Films with (010) faces: calculated electron affinity, ionisation energy and minimum direct gap

The electron affinity, ionisation energy and minimum direct gap of 9 films with (010) faces were determined by LDA calculations in SIESTA 5.4.2 and are presented below. The geometries used here were obtained from an earlier relaxation with PBEsol.

```
crystal,crystal structure,film,electron affinity (eV),ionisation energy (eV),minimum direct gap (eV)
SiGe3(010),Imm2,"13.1 Å, H-capped",3.985,4.3,0.3
Si5Sn(010),Imm2,"11.9 Å, H-capped",3.872,4.4,0.5
BaSrCuO3(010),Imm2,8.1 Å,2.659,3.3,0.6
Ge2TeS(010),Cm,8.0 Å,4.222,5.0,0.8
Hg4TeSeS2(010),Cm,8.6 Å,4.456,5.4,0.9
Cd3HgTe4(010),Cm,11.5 Å,4.054,5.4,1.3
ZnCdSe2(010),Cm,10.3 Å,4.215,5.9,1.7
NbVO5(010),Cm,3.7 Å,4.865,7.0,2.2
Ta2O5(010),Pmmn,6.5 Å,4.080,5.8,2.8
```

Of all entries, Ta2O5(010) shows the largest minimum direct gap, 2.8 eV, whereas the minimum direct gap of SiGe3(010), 0.3 eV, is the smallest. With some exceptions, the crystals with a higher ionisation energy also show a larger minimum direct gap. One departure from the trend concerns SiGe3(010) and BaSrCuO3(010): the ionisation energy of SiGe3(010) is higher (4.3 eV versus 3.3 eV), yet its minimum direct gap (0.3 eV) is smaller than that of BaSrCuO3(010) (0.6 eV). ZnCdSe2(010) and Ta2O5(010) are almost identical in ionisation energy, with 5.9 eV and 5.8 eV, but differ markedly in minimum direct gap: 1.7 eV against 2.8 eV.